Calculated density and density of states near the Fermi level for crystals of two elements

Here are 7 crystals of two elements. The density and density of states near the Fermi level in each row come from PBE calculations run in ABINIT.

| crystal | density (g/cm³) | DOS within 0.2 eV of the Fermi level (states/eV per atom) |
|---|---|---|
| Ti3Pt (Pm-3n) | 8.7 | 1.25 |
| TiPt (Pmma) | 12.9 | 1.01 |
| PbBi (P4/mmm) | 10.7 | 0.53 |
| PtBi (NiAs type) | 14.1 | 0.48 |
| AlCo (CsCl type) | 6.2 | 0.45 |
| GaSb (P4/mmm) | 6.3 | 0.41 |
| TaW5 (Cmmm) | 18.5 | 0.41 |

The density ranges from 6.2 g/cm³ for AlCo up to 18.5 g/cm³ for TaW5. Sorting by density does not bring the density of states near the Fermi level into any clear order.